Calculated gap between filled and empty levels, maximum shift of a host atom and defect formation energy of selenium interstitials

For 11 selenium interstitials, the gap between filled and empty levels, maximum shift of a host atom and defect formation energy were calculated with PBE+D3(BJ) using the unnamed code. The results are given below.

```
crystal       crystal structure                                                                       defect  gap between filled and empty levels (eV)  max. shift of a host atom (Å)  defect formation energy (eV)
WSe2                   P6_3/mmc  Se interstitial, −1.2% biaxial strain in the (0001) plane, cell of 25 atoms                                       0.0                          0.326                           5.3
WMo3Se6S2                  P3m1                                            Se interstitial, cell of 37 atoms                                       0.2                          1.414                           2.5
Bi3Sb3Te5Se4                 Cm                                            Se interstitial, cell of 31 atoms                                       0.2                          1.222                           0.9
GaSe                        R3m    Se interstitial, +2% biaxial strain in the (0001) plane, cell of 65 atoms                                       0.3                          1.054                           0.7
GaIn3TeSe3                 P3m1                                            Se interstitial, cell of 33 atoms                                       0.4                          0.995                           1.4
Se                       P3_121                                            Se interstitial, cell of 28 atoms                                       0.4                          1.143                           1.7
Ga2TeSe                   P-6m2                                            Se interstitial, cell of 33 atoms                                       0.4                          2.038                           1.6
WSeS                       C2/m                                            Se interstitial, cell of 25 atoms                                       0.6                          2.956                           3.0
HfSeS                      P3m1  Se interstitial, +1.5% biaxial strain in the (0001) plane, cell of 28 atoms                                       0.8                          1.181                           2.1
InSe                   P6_3/mmc  Se interstitial, −4.5% biaxial strain in the (0001) plane, cell of 33 atoms                                       1.0                          1.025                           1.2
SiSe2                      Ibam                                            Se interstitial, cell of 49 atoms                                       1.5                          1.150                           1.4
```

The largest maximum shift of a host atom in the table belongs to the Se interstitial in WSeS, at 2.956 Å. The smallest maximum shift of a host atom belongs to the Se interstitial in WSe2, at 0.326 Å. The defect formation energy varies without clear dependence on the maximum shift of a host atom in this table. The 3 crystals that contain sulfur have a mean maximum shift of a host atom of 1.850 Å, the others one of 1.119 Å.

All defects are neutral, and their energies refer to atoms exchanged with the pure elements.